Below are the minimum direct gap and ionisation energy of 9 sheets that contain sulfur. None of these numbers are measured. They come from LDA calculations done in GPAW. All structures used here come from an earlier relaxation with PBE+D3(BJ).

| crystal | form | minimum direct gap (eV) | ionisation energy (eV) |
|---|---|---|---|
| Sb2S3 | 3 layers | 0.30 | 5.8 |
| Sb2TeSeS | 3 layers | 0.46 | 5.3 |
| Hf2TiSnS8 | single layer | 0.54 | 6.4 |
| Bi2S3 | parallel, S over Bi | 0.68 | 6.3 |
| HfSnS4 | single layer | 0.84 | 6.7 |
| PtS2 | 2 layers | 1.13 | 5.7 |
| ZrS2 | single layer | 1.43 | 6.5 |
| SnS2 | parallel, S over Sn | 1.46 | 6.8 |
| Li3AlGa2S6 | 2 layers | 2.23 | 6.9 |

Li3AlGa2S6 has the largest minimum direct gap, at 2.23 eV, while Sb2S3 has the smallest, at 0.30 eV. If you compare minimum direct gaps and ionisation energies, the crystals with the larger minimum direct gaps mostly also have the higher ionisation energies. PtS2 goes against this. Its minimum direct gap is larger than that of Hf2TiSnS8 (1.13 eV against 0.54 eV), yet its ionisation energy is lower (5.7 eV against 6.4 eV).